# Screening of crystals of three elements by c-axis product of resistivity and mean free path, basal-plane Drude plasma energy and density

Here are 6 crystals of three elements with their c-axis product of resistivity and mean free path, basal-plane Drude plasma energy and density. Every value was computed with PBEsol, and the runs were done in the unnamed plane-wave code.

```
crystal	c-axis product of resistivity and mean free path (×10⁻¹⁶ Ω m²)	basal-plane Drude plasma energy (eV)	density (g/cm³)
Ti2NbC3 (P-3m1)	10.336	4.9	6.04
TiTa2Al (P4/mmm)	7.282	4.3	10.90
Al4CuPt (I422)	10.246	7.1	6.66
In4NiCu (P4/mmm)	10.642	7.6	8.17
NbRuGe (P-6m2)	6.244	4.8	9.78
Y3Zn2Pd (P4/mmm)	26.308	4.0	6.51
```

Sorting the table by density shows that the c-axis product of resistivity and mean free path mostly goes the other way, so a higher density tends to go with a smaller c-axis product of resistivity and mean free path. Not every crystal fits, though. TiTa2Al has a density of 10.90 g/cm³ against 9.78 g/cm³ for NbRuGe, but its c-axis product of resistivity and mean free path, at 7.282 ×10⁻¹⁶ Ω m², is larger than the 6.244 ×10⁻¹⁶ Ω m² of NbRuGe. At the top of the range, the density of TiTa2Al is highest, at 10.90 g/cm³. At the bottom sits Ti2NbC3, with 6.04 g/cm³.